Listed below are the band gap and maximum atomic spin moment of 8 crystals that contain oxygen, as calculated with PBE0 in VASP. Before these calculations, all structures were relaxed with PBEsol.

\begin{tabular}{lrrr}
\hline
crystal & structure & band gap (eV) & max. spin moment of an atom (μB) \\
\hline
GdB3O6 & C2/c & 8.1 & 6.8 \\
Na3MnPCO7 & P2\_1/m & 5.2 & 4.6 \\
Li2MnSiO4 & I-42m & 5.0 & 4.5 \\
LiFePO4 & Pnma & 4.9 & 3.7 \\
NdBrO & Cmme & 5.3 & 2.8 \\
Na2FeO4 & Cmcm & 3.6 & 1.5 \\
LaCeO3 & P3m1 & 3.3 & 1.0 \\
NaV2O5 & Pmmn & 1.9 & 0.6 \\
\hline
\end{tabular}

Of all crystals here, NaV2O5 comes out with the smallest maximum atomic spin moment, 0.6 μB. At the other end is GdB3O6, with 6.8 μB. On the whole, a larger band gap tends to come with a larger maximum atomic spin moment. An exception: NdBrO has a band gap of 5.3 eV and Li2MnSiO4 one of 5.0 eV, so the band gap of NdBrO is larger. Even so, the maximum atomic spin moment of NdBrO (2.8 μB) is smaller than that of Li2MnSiO4 (4.5 μB).